Comparing volume per atom, formation energy and Young's modulus across crystals of space group Pm

We used MACE with MACE-MPA-0 to calculate the volume per atom, formation energy and Young's modulus of 12 crystals of space group Pm. The table shows what came out. We did not need any calculation for the mean atomic mass, because it comes straight from the formula.

```
crystal       volume per atom (Å³)  formation energy (eV/atom)  mean atomic mass (u)  Young's modulus (GPa)
Y3Sc4InN8                     12.9                     -1.5539                  42.1                 308.19
Ta4CoNi3Si4                   13.3                     -0.7074                  89.3                 300.11
Nb3NiSi4                      14.6                     -0.4751                  56.2                 193.36
VPdPt2Si2Ge2                  15.6                     -0.4487                  93.6                 149.56
PdPt3SiGe3                    16.3                     -0.5257                 117.2                 128.82
CrFe3NiPt                     12.5                      0.0267                  78.9                 125.03
ZrNi3Si3Ge                    14.3                     -0.4263                  53.0                 119.38
Al4SbPN2                      16.4                     -0.6859                  36.1                 103.46
NiPt5SiGe2                    14.9                     -0.4531                 134.2                  94.39
CoAg2Sn                       17.4                      0.1691                  98.3                  57.42
Mg8Te3Se2S3                   28.2                     -1.1523                  52.0                  44.94
Mg4CdPdAs4                    21.1                     -0.4270                  61.6                  37.27
```

Mg8Te3Se2S3 comes out with the largest volume per atom in the table, 28.2 Å³, while CrFe3NiPt has the smallest, 12.5 Å³. Crystals with a higher Young's modulus mostly have a smaller volume per atom. One case that goes against this is Nb3NiSi4 compared with CrFe3NiPt. With a Young's modulus of 193.36 GPa against 125.03 GPa, Nb3NiSi4 has the higher Young's modulus, but its volume per atom of 14.6 Å³ is larger than the 12.5 Å³ of CrFe3NiPt. The 5 crystals that contain nickel have a mean volume per atom of 13.9 Å³, compared with 18.3 Å³ for the others.